### Computed work function, density of states near the Fermi level and maximum atomic spin moment of selected films with (001) faces

This table gives the work function, density of states near the Fermi level and maximum atomic spin moment of 6 films with (001) faces, as obtained from vdW-DF-cx calculations carried out in SIESTA 5.4.2. The crystal structures used here had been relaxed beforehand with PBE.

```
crystal      crystal structure    film  work function (eV)  DOS within 0.2 eV of the Fermi level (states/eV per atom)  max. spin moment of an atom (μB)
Ni3Pt2(001)               C2/m   8.4 Å                4.51                                                        1.7                               0.8
NiPd(001)                 Pmmn   5.4 Å                4.65                                                        1.9                               0.9
Co3Cu2(001)               Immm  12.6 Å                4.30                                                        1.0                               1.6
CoNiPt(001)               P2/m  12.8 Å                4.97                                                        1.3                               1.9
Fe3Ni2(001)               Immm   6.7 Å                3.99                                                        1.0                               2.6
FeCo4(001)                Immm  18.9 Å                4.09                                                        1.1                               2.6
```

In most cases, a larger work function goes together with a higher density of states near the Fermi level. Co3Cu2(001) is an exception to this trend: its work function is larger than that of FeCo4(001) (4.30 eV against 4.09 eV), yet its density of states near the Fermi level is lower (1.0 states/eV per atom against 1.1 states/eV per atom). Of all entries, CoNiPt(001) shows the largest work function, at 4.97 eV, while Fe3Ni2(001) shows the smallest work function, at 3.99 eV.